## Density, bulk modulus and mean nearest-neighbour distance of crystals of three elements: calculated values

The following table covers 11 crystals of three elements. The density, bulk modulus and mean nearest-neighbour distance given there were calculated in VASP 6.6.1 with LDA. LDA usually gives volumes slightly smaller than measured, and so densities that are slightly too high.

| crystal | structure | density (g/cm³) | bulk modulus (GPa) | mean nearest-neighbour distance (Å) |
|---|---|---|---|---|
| Bi2SeO2 | I4/mmm | 9.855 | 93.89 | 2.4868 |
| NaYSe2 | R-3m | 4.668 | 45.61 | 2.8546 |
| ZrHf3O8 | P2/m | 8.565 | 238.05 | 2.0620 |
| In3As2P | Imm2 | 5.471 | 63.29 | 2.5575 |
| Al2InAs3 | P3m1 | 4.525 | 69.44 | 2.4656 |
| Ti3NiSi8 | Pm-3m | 3.728 | 112.31 | 2.3202 |
| Hf3TaC4 | Pm-3m | 13.623 | 291.77 | 2.2668 |
| TiAlCu | half-Heusler | 4.973 | 126.68 | 2.4666 |
| Li2PdSb | F-43m | 6.627 | 83.25 | 2.7006 |
| ZnGeN2 | R3m | 6.142 | 177.39 | 1.8593 |
| Sc3AlC | Pm-3m | 3.318 | 112.49 | 2.3992 |

There is a general tendency for the bulk modulus to be lower where the mean nearest-neighbour distance is larger. An exception can be seen in Bi2SeO2, whose mean nearest-neighbour distance (2.4868 Å) is larger than that of Al2InAs3 (2.4656 Å), while its bulk modulus (93.89 GPa) is higher than that of Al2InAs3 (69.44 GPa).